Below are calculated values of the effective electron mass, mean nearest-neighbour distance and effective hole mass for 13 crystals that contain lead. The method throughout was PBEsol, run in the unnamed plane-wave code.

| crystal | structure | electron mass (mₑ) | mean nearest-neighbour distance (Å) | hole mass (mₑ) |
|---|---|---|---|---|
| ZrGePb2O6 | Amm2 | 0.591 | 1.986 | 0.5 |
| Ge4PbC5 | R3m | 0.348 | 1.989 | 0.4 |
| HfTiPb2N4 | Pmc2_1 | 0.486 | 2.051 | 0.6 |
| SrMgMoPbO6 | I-4 | 1.140 | 2.065 | 1.3 |
| ZrSnPb2O6 | Amm2 | 0.465 | 2.101 | 0.6 |
| BaTaAlPbO6 | F-43m | 0.419 | 2.119 | 0.8 |
| ZrHfSn2Pb4O12 | Amm2 | 0.339 | 2.127 | 0.6 |
| Mg2Pb2TeSe3 | R3m | 0.473 | 2.696 | 0.6 |
| Cs2GePbCl6 | Fm-3m | 0.203 | 2.868 | 0.1 |
| Pb2TeS | R-3m | 0.123 | 3.032 | 0.1 |
| CsPbCl3 | cubic perovskite | 0.251 | 3.042 | 0.2 |
| PbTe | rock salt | 0.123 | 3.221 | 0.1 |
| KTlPb2I6 | P4/mmm | 0.161 | 3.342 | 0.1 |

- Where the effective electron mass is larger, the mean nearest-neighbour distance is mostly smaller, though not in every case.
- Mg2Pb2TeSe3 goes against this: its effective electron mass is larger than that of Ge4PbC5 (0.473 mₑ against 0.348 mₑ), yet its mean nearest-neighbour distance is larger (2.696 Å against 1.989 Å).
- Effective electron mass hardly separates ZrSnPb2O6 from Mg2Pb2TeSe3 (0.465 mₑ and 0.473 mₑ), whereas mean nearest-neighbour distance does so clearly (2.101 Å and 2.696 Å).